**A table of formation energy, mean nearest-neighbour distance, density and band gap for crystals that contain magnesium**

Here, 16 crystals that contain magnesium are listed with their formation energy, mean nearest-neighbour distance, density and band gap. Each value was computed with r2SCAN in VASP 6.6.1.

```
crystal	structure	formation energy (eV/atom)	mean nearest-neighbour distance (Å)	density (g/cm³)	band gap (eV)
MgZn2CoF8	P-1	-2.83	1.996	4.45	2.0
MgSnO3	R32	-2.38	2.040	5.66	3.1
K2MgCl4	I4/mmm	-2.21	2.651	2.15	5.7
Mg3SeO2	P-3m1	-2.15	2.283	4.03	0.0
Mg2GeSn2O8	C2/m	-2.14	1.940	5.01	2.4
MgZn2O3	I-4m2	-2.07	1.970	4.75	2.0
Cs3Mg3Br7Cl2	C2/m	-2.06	2.830	3.85	4.7
MgSb2O6	P4_2/mnm	-2.03	1.991	6.00	2.0
Mg3HgSe2S2	Pmm2	-1.21	2.503	4.09	1.8
Mg3SiO	Pm-3m	-1.14	2.260	2.67	0.0
Mg3Pb5SeS7	R3m	-0.97	2.833	6.24	0.3
MgGa2Se4	I-42m	-0.92	2.451	4.50	1.7
LiMgAuSn	F-43m	-0.43	2.865	7.95	0.0
MgRuP2	R3m	-0.18	2.303	3.80	0.0
Mg3P	Cu3Au type	-0.14	2.975	2.32	0.0
MgZn2	C2/c	-0.03	2.720	5.28	0.0
```

The highest formation energy in the table belongs to MgZn2 (−0.03 eV/atom). The lowest formation energy belongs to MgZn2CoF8 (−2.83 eV/atom). Most crystals with a larger band gap show a lower formation energy. This does not have to hold for every pair. The trend does not hold for Mg3HgSe2S2 and Mg3SeO2. Mg3HgSe2S2 has a band gap of 1.8 eV, while Mg3SeO2 has 0.0 eV. However, Mg3HgSe2S2 has a formation energy of −1.21 eV/atom, which is higher than the −2.15 eV/atom of Mg3SeO2. A mean formation energy of −1.98 eV/atom is found for the 6 crystals that contain oxygen. The remaining crystals give a mean of −1.10 eV/atom.